## Calculated values of density and transverse speed of sound for crystals that contain bromine

The following table contains the calculated density and transverse speed of sound for 6 crystals that contain bromine. All values were obtained with vdW-DF-cx in SIESTA.

```
crystal                     density (g/cm³)  transverse speed of sound (km/s)
CsSnBr3 (cubic perovskite)             4.10                             1.561
Cs3BrCl2 (Immm)                        3.48                             1.349
NaBr (rock salt)                       3.16                             1.957
Na4Br3F (Pm-3m)                        2.97                             2.194
Na2BrF (P4/mmm)                        2.80                             2.480
Na4BrF3 (Pm-3m)                        2.67                             2.719
```

Crystals with a higher transverse speed of sound generally had a lower density, although the trend was not strict. The trend was broken by CsSnBr3 and Cs3BrCl2: although the transverse speed of sound was higher for CsSnBr3 (1.561 km/s) than for Cs3BrCl2 (1.349 km/s), the density of CsSnBr3 was higher, at 4.10 g/cm³ against 3.48 g/cm³. Grouping the crystals showed that the 3 that contain fluorine had an average transverse speed of sound of 2.464 km/s, while the remaining ones had an average of 1.622 km/s. Among these crystals, the transverse speed of sound reached its maximum of 2.719 km/s for Na4BrF3 and its minimum of 1.349 km/s for Cs3BrCl2.